## Crystals of space group P4/mmm that contain oxygen compared by bulk modulus and refractive index

I calculated the bulk modulus and refractive index for 17 crystals of space group P4/mmm that contain oxygen with PBEsol, using VASP 6.6.1, and put the results in the table below.

| crystal | bulk modulus (GPa) | long-wavelength refractive index |
|---|---|---|
| BaTi2SnO6 | 185 | 2.79 |
| NaLaTi2O6 | 192 | 2.51 |
| Rb2TaNbO6 | 194 | 2.51 |
| Ba2ZrTiO6 | 171 | 2.39 |
| LaScAl2O6 | 212 | 2.36 |
| Ba4ZrHf2TiO12 | 173 | 2.28 |
| Ba3ZrHf2O9 | 171 | 2.19 |
| KLaZr2O6 | 167 | 2.19 |
| LaYAl2O6 | 212 | 2.18 |
| BaCaHf2O6 | 175 | 2.15 |
| Sc2BiBrO4 | 102 | 2.15 |
| KLaHf2O6 | 179 | 2.15 |
| RbScHf2O6 | 150 | 2.12 |
| MgZnO2 | 174 | 2.07 |
| BaSrO2 | 84 | 2.02 |
| SrCaO2 | 103 | 1.97 |
| Li6BrClO2 | 55 | 1.86 |

Taking the 5 crystals that contain lanthanum as one group, their mean bulk modulus is 192 GPa, while the other crystals average 145 GPa. As a rule, a higher bulk modulus goes along with a higher refractive index in this table, though it doesn't hold for every pair.

One exception is LaYAl2O6 compared with Ba2ZrTiO6: the bulk modulus of LaYAl2O6 is higher (212 GPa against 171 GPa), but its refractive index is lower, at 2.18 against 2.39. MgZnO2 and KLaZr2O6 are another exception: MgZnO2 has the higher bulk modulus (174 GPa against 167 GPa), but its refractive index is lower (2.07 against 2.19).